### Defect formation energy, maximum shift of a host atom and maximum gap near the Fermi level of nitrogen vacancies: calculated values

Using VASP and PBEsol, we determined the defect formation energy, maximum shift of a host atom and maximum gap near the Fermi level of 9 nitrogen vacancies. The table summarizes these results.

| crystal | crystal structure | defect | defect formation energy (eV) | max. shift of a host atom (Å) | max. gap near the Fermi level (eV) |
|---|---|---|---|---|---|
| GaIn5N6 | P3m1 | N vacancy (site 6 of 6), cell of 35 atoms | 1.81 | 0.2 | 0.2 |
| Sc3GaIn3N7 | R3m | N vacancy (site 2 of 7), cell of 41 atoms | 1.30 | 0.2 | 0.4 |
| SiGe2Sn3N8 | Pm | N vacancy (site 2 of 8), cell of 27 atoms | 1.11 | 0.4 | 0.6 |
| ZrHfN2O | Cm | N vacancy (site 4 of 6), cell of 29 atoms | 3.65 | 0.1 | 1.0 |
| Ge2SiN4 | Imma | N vacancy (next to 2 Ge and 2 Si), cell of 27 atoms | 3.26 | 0.1 | 1.3 |
| Al2GaB3N6 | Cm | N vacancy (next to 2 Al and 2 B), cell of 35 atoms | 4.10 | 0.3 | 1.5 |
| GaAlN2 | P3m1 | N vacancy (next to 1 Al and 3 Ga), cell of 31 atoms | 3.98 | 0.1 | 1.8 |
| Ga5InN6 | Cm | N vacancy (site 1 of 6), cell of 35 atoms | 2.29 | 0.2 | 2.0 |
| AlGa2N3 | Cmc2_1 | N vacancy (site 1 of 3), cell of 23 atoms | 4.15 | 0.1 | 2.0 |

Crystals with a higher defect formation energy mostly showed a larger maximum gap near the Fermi level as well. One deviation concerned the N vacancy in Al2GaB3N6 and the N vacancy in Ga5InN6. Although the N vacancy in Al2GaB3N6 had the higher defect formation energy, with 4.10 eV against 2.29 eV, its maximum gap near the Fermi level (1.5 eV) was smaller than that of the N vacancy in Ga5InN6 (2.0 eV). The calculations placed the N vacancy in AlGa2N3 at the top of the range in defect formation energy, with 4.15 eV, and the N vacancy in SiGe2Sn3N8 at the bottom, with 1.11 eV. Grouping the crystals showed a mean defect formation energy of 4.08 eV for the 3 that contain aluminium, against 2.24 eV for all others. All defects were neutral. Defect energies were calculated with the pure elements as the source and sink of exchanged atoms.